**Maximum shift of a host atom, defect formation energy and outward shift of the neighbours across point defects in crystals that contain mercury**

I ran SevenNet-0 calculations in SevenNet for 15 point defects in crystals that contain mercury. The table gives their maximum shift of a host atom, defect formation energy and outward shift of the neighbours.

```
crystal,crystal structure,defect,max. shift of a host atom (Å),defect formation energy (eV),mean outward shift of neighbours (Å)
Mg3HgO4,Cmmm,"Hg-on-Mg antisite (site 1 of 2), cell of 32 atoms",0.24,5.0,0.207
Zn5HgTeS5,P3m1,"S vacancy (site 1 of 5), cell of 35 atoms",0.96,3.9,-0.085
Zn2Cd2HgS5,R3m,"Cd vacancy (site 2 of 2), cell of 29 atoms",0.25,3.0,-0.218
Cd5HgSe5S,R3,"Se vacancy (site 3 of 3), cell of 23 atoms",1.47,2.1,-0.469
CdHg2Te2Se,P3m1,"Cd vacancy, cell of 23 atoms",0.26,1.7,-0.099
HgZnTe2,P3m1,"Te-on-Zn antisite (site 3 of 3), cell of 36 atoms",0.48,1.4,0.274
YHg,CsCl type,"Y vacancy, cell of 31 atoms",0.05,1.4,-0.023
ZnHg2TeS2,Imm2,"Hg-on-Te antisite, cell of 30 atoms",0.20,1.1,0.133
Be2Hg5Te7,R3m,"Te vacancy (site 1 of 7), cell of 41 atoms",3.56,1.1,0.004
Hg4Te3Se,R3m,"Te vacancy (site 3 of 3), cell of 31 atoms",0.63,0.8,0.480
HgPb3Te3Se,Amm2,"Te vacancy (next to 2 Hg and 4 Pb), cell of 31 atoms",1.03,0.5,0.355
Cd3Hg2SeS4,R3m,"Se-on-S antisite (site 3 of 4), cell of 30 atoms",0.11,-0.1,0.083
ScZrHg6,P-6m2,"Sc-on-Hg antisite (site 1 of 2), cell of 24 atoms",0.32,-0.8,-0.019
Zn3Hg2Se5,R3m,"Zn-on-Hg antisite (site 2 of 2), cell of 30 atoms",0.21,-1.1,-0.173
Mg2HgTe2Se,I-4m2,"Mg-on-Hg antisite, +2.4% biaxial strain in the (001) plane, cell of 30 atoms",0.06,-1.5,-0.055
```

Sorting by defect formation energy doesn't bring the outward shift of the neighbours into any clear order. The 4 crystals that contain cadmium have a mean outward shift of the neighbours of -0.176 Å. The others average 0.100 Å. Each defect is neutral. Its energy is for atoms exchanged with the pure elements.